Here are 18 crystals of three elements with their maximum atomic spin moment and density of states near the Fermi level. These values come from LDA calculations run in CP2K. The crystal structures were relaxed beforehand with rev-vdW-DF2, not with the method used for these values.

```
crystal    structure  max. spin moment of an atom (μB)  DOS within 0.2 eV of the Fermi level (states/eV per atom)
Mn2Sb2Te5      P-3m1                              4.62                                                      0.162
CrPI           P-6m2                              4.05                                                      0.660
Mn2PI           P3m1                              3.99                                                      0.398
MnZnO2          P4mm                              3.87                                                      0.225
MnNiTe2          R3m                              3.69                                                      0.473
MnNiSe2          R3m                              3.59                                                      0.505
MnPb2N2       I4/mmm                              3.50                                                      0.248
CrCuTe2        P-4m2                              3.40                                                      0.587
VMnTe4         P-6m2                              3.28                                                      0.579
Mn2BiP2     P6_3/mmc                              2.80                                                      0.716
Mn2PbP2     P6_3/mmc                              2.69                                                      0.591
Mn2SbP2     P6_3/mmc                              2.45                                                      0.569
Fe2PCl          P4mm                              2.34                                                      0.597
Fe2TeSe         P4mm                              2.18                                                      0.811
ZnNiO2          R-3m                              1.37                                                      0.530
CrNiO4          Amm2                              0.00                                                      0.831
CrPCl          P-6m2                              0.00                                                      2.303
CrPb2N2       I4/mmm                              0.00                                                      0.854
```

The density of states near the Fermi level ranges from 0.162 states/eV per atom for Mn2Sb2Te5 up to 2.303 states/eV per atom for CrPCl. As a rough rule, crystals with a higher density of states near the Fermi level here tend to have a smaller maximum atomic spin moment, though not in every case.

Compare CrPI with ZnNiO2. Although CrPI has the higher density of states near the Fermi level, 0.660 states/eV per atom against 0.530 states/eV per atom, its maximum atomic spin moment of 4.05 μB is larger than that of ZnNiO2, 1.37 μB. The mean density of states near the Fermi level is 1.047 states/eV per atom for the 5 crystals that contain chromium and 0.493 states/eV per atom for all the others.